**Computed maximum shift of a host atom, defect formation energy and outward shift of the neighbours for a set of point defects in crystals that contain arsenic**

Calculated values of maximum shift of a host atom, defect formation energy and outward shift of the neighbours are reported here for 13 point defects in crystals that contain arsenic. They were obtained with SevenNet 0.13.0 at the SevenNet-0+D3(BJ) level.

| crystal | crystal structure | defect | max. shift of a host atom (Å) | defect formation energy (eV) | mean outward shift of neighbours (Å) |
|---|---|---|---|---|---|
| Al2SbAs | P-4m2 | As vacancy, cell of 31 atoms | 0.567 | 2.7 | -0.54 |
| InAs | zinc blende | As vacancy, cell of 31 atoms | 0.529 | 1.0 | -0.53 |
| AlIn2SbAs2 | P3m1 | Sb vacancy, cell of 23 atoms | 0.637 | 1.0 | -0.49 |
| AlGaInAs3 | Imm2 | As vacancy (next to 2 Al and 2 In), cell of 29 atoms | 0.658 | 2.2 | -0.46 |
| Ga8Sb2As3P3 | Pm | Ga vacancy (site 6 of 8), cell of 31 atoms | 0.528 | 1.6 | -0.32 |
| ZnGeAs2 | I-42d | Zn vacancy, cell of 31 atoms | 0.317 | 1.2 | -0.31 |
| Al3Ga2As5 | R3m | Al vacancy (site 2 of 3), cell of 29 atoms | 0.321 | 2.6 | -0.29 |
| BAs | zinc blende | B vacancy, cell of 53 atoms | 0.055 | 0.7 | -0.06 |
| AlGaAsP | R3m | As-on-Al antisite, cell of 28 atoms | 0.108 | 1.5 | 0.04 |
| Al5As3P2 | R3m | As-on-P antisite (site 1 of 2), cell of 40 atoms | 0.087 | 0.3 | 0.07 |
| GaInAs2 | R3m | In-on-As antisite (next to 1 Ga and 3 In), cell of 28 atoms | 0.300 | 1.3 | 0.10 |
| AlGa5As4P2 | Pm | Al-on-P antisite (next to 1 Al and 3 Ga), cell of 24 atoms | 0.196 | 2.2 | 0.14 |
| In3As2P | I-4m2 | In-on-P antisite, −1.5% biaxial strain in the (001) plane, cell of 30 atoms | 0.181 | 1.5 | 0.18 |

In most cases, a crystal whose maximum shift of a host atom is larger has an outward shift of the neighbours that is smaller. A comparison of the Al-on-P antisite in AlGa5As4P2 and the B vacancy in BAs runs against this tendency. The Al-on-P antisite in AlGa5As4P2 has the larger maximum shift of a host atom of the two (0.196 Å against 0.055 Å), while its outward shift of the neighbours (0.14 Å) is larger than that of the B vacancy in BAs (-0.06 Å). A comparison of the As vacancy in AlGaInAs3 with the As vacancy in Al2SbAs gives a further counter-example. Despite its larger maximum shift of a host atom (0.658 Å, against 0.567 Å for the As vacancy in Al2SbAs), the As vacancy in AlGaInAs3 shows an outward shift of the neighbours of -0.46 Å, which is larger than the value of -0.54 Å obtained for the As vacancy in Al2SbAs. Averaged over the 3 crystals that contain antimony, the maximum shift of a host atom is 0.577 Å. For the other crystals the average is 0.275 Å.